Calculated values of density of states near the Fermi level and formation energy for 16 crystals of space group Pmm2 are collected in the table. The calculations used PBEsol in VASP.

```
crystal,DOS within 0.2 eV of the Fermi level (states/eV per atom),formation energy (eV/atom)
ScTiSb2O6,0.266,-2.22
TaSn2SbO6,0.230,-1.58
V2W2CN3,0.293,-0.67
Ti3WSi2Ge2,0.499,-0.42
HfTa3Si4,0.414,-0.36
NiAu2Pd3Sn2,0.489,-0.29
Zr3Ag3Au2,0.596,-0.18
MnCoPdPt5,1.229,-0.14
FeNi6Pt,1.253,-0.05
Cu6GeSn,0.257,-0.02
CrFeCoNi,0.975,0.01
Zn3Co3As2,0.601,0.05
Zn3CuSn2,0.324,0.10
RuWCN,0.742,0.16
Cu3Sn2Bi3,0.400,0.18
GeSn2C5,0.232,0.70
```

At the top of the range, GeSn2C5 reaches a formation energy of 0.70 eV/atom. At the bottom stands ScTiSb2O6 with −2.22 eV/atom. Here, knowing the density of states near the Fermi level of a crystal says little about its formation energy. With a density of states near the Fermi level of 0.230 states/eV per atom and 0.232 states/eV per atom, TaSn2SbO6 and GeSn2C5 are close, but their formation energy differs clearly, −1.58 eV/atom against 0.70 eV/atom.